In this section we compare 15 crystals of two elements. With HSE12 in the unnamed plane-wave code, we calculate their density and mean nearest-neighbour distance, which the table lists. The column for mean atomic mass needs no calculation, since the formula alone determines it.

| crystal | structure | mean atomic mass (u) | density (g/cm³) | mean nearest-neighbour distance (Å) |
|---|---|---|---|---|
| AlIr7 | I4/mmm | 171.57 | 20.514 | 2.682 |
| PtRh | P4/nmm | 149.00 | 17.345 | 2.660 |
| Pt2B | Pnnm | 133.66 | 17.199 | 2.133 |
| Mo3Sn | Pm-3n | 101.64 | 10.427 | 2.604 |
| CoPd8 | I4/mmm | 101.14 | 11.364 | 2.716 |
| Zr3Sn | Pm-3n | 98.10 | 7.320 | 2.896 |
| TaC | rock salt | 96.48 | 14.597 | 2.222 |
| Y2Se3 | P-3m1 | 82.95 | 5.134 | 2.831 |
| TiPd | Pmma | 77.14 | 8.368 | 2.714 |
| Rh2B | Pnnm | 72.21 | 10.303 | 2.091 |
| CoNi3 | Cu3Au type | 58.75 | 8.754 | 2.507 |
| TeS3 | R-3c | 55.95 | 4.524 | 2.639 |
| MoN | P6_3/mmc | 54.98 | 9.392 | 2.133 |
| Y2S3 | P-3m1 | 54.80 | 3.904 | 2.719 |
| FeSi2 | P4/mmm | 37.34 | 5.204 | 2.327 |

Of all the crystals here, AlIr7 shows the highest density, at 20.514 g/cm³, while Y2S3 shows the lowest density, at 3.904 g/cm³. Crystals with a higher mean atomic mass tend to have a higher density as well. Y2Se3 does not follow this trend. Its mean atomic mass is higher than that of MoN (82.95 u against 54.98 u), but its density is lower (5.134 g/cm³ against 9.392 g/cm³). The larger volume per atom of Y2Se3 accounts for its lower density. It amounts to 26.8 Å³, compared with 9.7 Å³ for MoN. Because density is mean atomic mass over volume per atom, this outweighs the heavier atoms of Y2Se3. With a mean atomic mass of 98.10 u for Zr3Sn and 96.48 u for TaC, the two crystals are almost equal in this respect, yet the density is 7.320 g/cm³ for Zr3Sn and 14.597 g/cm³ for TaC.